## A table of densities for crystals of space group C2/c

We begin with a table of 7 crystals of space group C2/c and their densities. The values come from calculations with PET-OMAD-S, carried out in UPET. The column with the mean atomic mass is not calculated. Its values follow from the formula of each crystal.

| crystal | mean atomic mass (u) | density (g/cm³) |
|---|---|---|
| Si2Ge | 43 | 3.429 |
| Si2SnO6 | 30 | 4.089 |
| LaB3O6 | 27 | 4.098 |
| NbAlO4 | 31 | 5.399 |
| TiSiGe | 50 | 5.623 |
| InCuW2O8 | 56 | 8.089 |
| Pb3TeSe2 | 151 | 8.347 |

Among the crystals in the table, Pb3TeSe2 has the highest density (8.347 g/cm³), and Si2Ge has the lowest density (3.429 g/cm³). If we compare the mean atomic mass with the density, we see a general tendency for a higher mean atomic mass to come with a higher density. The tendency is not without exceptions. Compare Si2Ge with LaB3O6: the mean atomic mass of Si2Ge, 43 u, is higher than the 27 u of LaB3O6, and yet the density of Si2Ge, 3.429 g/cm³, is lower than that of LaB3O6, 4.098 g/cm³. Si2Ge has heavier atoms than LaB3O6, yet it is less dense. This follows from the room its atoms occupy, 20.794 Å³ per atom against 10.831 Å³, since density is the mean atomic mass divided by the volume per atom. On average, the density is 4.380 g/cm³ for the 3 crystals that contain silicon and 6.483 g/cm³ for the rest.